### A table of band gap, mean nearest-neighbour distance and electron affinity for films that contain phosphorus

For 13 films that contain phosphorus we list here the band gap, mean nearest-neighbour distance and electron affinity, which were obtained from calculations with PBEsol, carried out in GPAW 26.7.0.

```
crystal         crystal structure                    film  band gap (eV)  mean nearest-neighbour distance (Å)  electron affinity (eV)
Al2BP3(100)                 I-4m2                   7.2 Å           0.16                               2.1574                     4.9
BP(110)               zinc blende                  14.4 Å           0.26                               1.9363                     5.2
SiGeP2(010)                    Cm                   3.5 Å           0.52                               2.2283                     4.5
Al2SbP(11-20)                 R3m                   8.2 Å           0.84                               2.4266                     4.3
Ba5P4(001)                   Pnma                   8.4 Å           0.86                               2.9172                     1.3
In2SbP(11-20)                   –  9 Å, Sb at the surface           0.93                               2.6003                     3.9
Ga4As3P(010)                   Cm                   8.0 Å           0.99                               2.4041                     4.1
AlGeP(11-20)                 P3m1                   3.9 Å           1.09                               2.3277                     4.2
SrZn2P2(11-20)              P-3m1                   8.1 Å           1.20                               2.4929                     2.7
AlB3As2P2(010)                 Cm                   3.4 Å           1.32                               1.9571                     4.2
KZnP(11-20)                     –   8 Å, K at the surface           1.43                               2.5412                     2.4
CdSnP2(11-20)                P3m1                   4.1 Å           1.52                               2.4392                     4.0
Al5As4P(100)                 Imm2                   4.0 Å           1.95                               2.3660                     3.8
```

A tendency can be seen between the two properties, in that a larger electron affinity usually comes with a smaller mean nearest-neighbour distance. A departure from this tendency is seen for SiGeP2(010) and AlB3As2P2(010). Of the two, SiGeP2(010) has the larger electron affinity, 4.5 eV compared with 4.2 eV, whereas its mean nearest-neighbour distance, 2.2283 Å, is larger than the 1.9571 Å of AlB3As2P2(010). The mean nearest-neighbour distances range from 1.9363 Å for BP(110) up to 2.9172 Å for Ba5P4(001).